### Calculated formation energy and volume per atom of crystals of three elements

Below are 19 crystals of three elements with their formation energy and volume per atom. The values come from calculations with PBEsol, run in Quantum ESPRESSO. The mean atomic mass is fixed by the formula. It is not an output of the calculations.

| crystal | structure | formation energy (eV/atom) | mean atomic mass (u) | volume per atom (Å³) |
|---|---|---|---|---|
| HfPtSi | Pnma | −1.173 | 133.89 | 15.84 |
| Ba3Te2Se | P-6m2 | −1.816 | 124.36 | 39.62 |
| La5Sn3Cl | P6_3/mcm | −1.091 | 120.68 | 29.64 |
| InAuO | P4/mmm | 0.024 | 109.26 | 17.10 |
| NiAg5Sn2 | Pmmn | −0.004 | 104.43 | 17.05 |
| Cu7Ag2Au3 | P-4m2 | −0.010 | 104.29 | 13.67 |
| In6Br3N | Fm-3m | 0.102 | 94.26 | 31.34 |
| Zn2TeSe | Pmn2_1 | −0.501 | 84.33 | 25.04 |
| Mn2Ni5Pt | Pmmm | −0.140 | 74.80 | 11.44 |
| IrRuSi4 | R-3m | −0.433 | 67.61 | 14.93 |
| HfSn2O6 | P-3m1 | −2.172 | 56.88 | 10.87 |
| CdSnO3 | C2/m | −1.403 | 55.82 | 13.62 |
| ZrMoN2 | Pmm2 | −1.191 | 53.80 | 10.84 |
| HfTi2C3 | Immm | −0.906 | 51.71 | 10.73 |
| VNi2Si | Heusler | −0.406 | 49.10 | 11.21 |
| ZrV2N3 | Immm | −1.365 | 39.19 | 9.66 |
| YScO3 | Imma | −3.597 | 36.37 | 12.31 |
| Ca3GaN3 | P4/mmm | −0.818 | 33.14 | 15.77 |
| TiNbB4 | Immm | −0.976 | 30.67 | 8.75 |

Crystals with a higher mean atomic mass mostly have a larger volume per atom too. Compare HfSn2O6 and Ca3GaN3. The mean atomic mass is higher for HfSn2O6 (56.88 u) than for Ca3GaN3 (33.14 u). The volume per atom is smaller for HfSn2O6 (10.87 Å³) than for Ca3GaN3 (15.77 Å³). HfPtSi against In6Br3N is a further exception. For HfPtSi the mean atomic mass is 133.89 u, for In6Br3N it is 94.26 u, so HfPtSi has the higher mean atomic mass. The volume per atom of HfPtSi is 15.84 Å³, which is smaller than 31.34 Å³. Ba3Te2Se has the largest volume per atom in the table, 39.62 Å³. TiNbB4 has the smallest volume per atom, 8.75 Å³.